**Crystals of space group P3m1: density, volume per atom and formation energy**

The table below lists density, volume per atom and formation energy for 12 crystals of space group P3m1, calculated with PBEsol in SIESTA. The mean atomic mass needs no calculation. It is fixed by the formula.

| crystal | density (g/cm³) | volume per atom (Å³) | mean atomic mass (u) | formation energy (eV/atom) |
|---|---|---|---|---|
| ScAlN2 | 3.4 | 12.302 | 25.0 | -1.77 |
| Sr4Li4AlSn3 | 3.8 | 27.451 | 63.4 | -0.51 |
| Li6Ga5Cd | 4.6 | 15.204 | 41.9 | -0.35 |
| AlIn5Sb4As2 | 5.4 | 31.994 | 103.2 | -0.12 |
| Zn5CuTe6 | 5.7 | 28.160 | 96.3 | -0.18 |
| BaGaSn4 | 6.6 | 28.396 | 113.6 | -0.36 |
| TiV2MoN4 | 6.9 | 9.113 | 37.7 | -1.46 |
| CoCu2AuSn4 | 9.5 | 18.702 | 107.2 | -0.02 |
| NiRhBiAs | 10.5 | 17.624 | 111.4 | -0.05 |
| NiAuPdSb | 10.9 | 18.497 | 121.0 | 0.21 |
| InNi3PdBi | 11.2 | 14.985 | 101.0 | 0.01 |
| AuPd2Sn | 12.5 | 17.490 | 132.1 | 0.01 |

Values of formation energy range from -1.77 eV/atom for ScAlN2 to 0.21 eV/atom for NiAuPdSb. Crystals with a higher density mostly have a higher formation energy as well. TiV2MoN4 and Li6Ga5Cd do not fit this pattern. Density is higher for TiV2MoN4 (6.9 g/cm³ against 4.6 g/cm³), while its formation energy is lower (-1.46 eV/atom against -0.35 eV/atom). Another exception: BaGaSn4 has a higher density than AlIn5Sb4As2 (6.6 g/cm³ versus 5.4 g/cm³), while its formation energy is lower (-0.36 eV/atom versus -0.12 eV/atom). The 3 crystals that contain palladium have a mean formation energy of 0.08 eV/atom. The others average -0.54 eV/atom.

Not every crystal here is known to be makeable, since calculations of this kind do not show that. Some exist only on paper.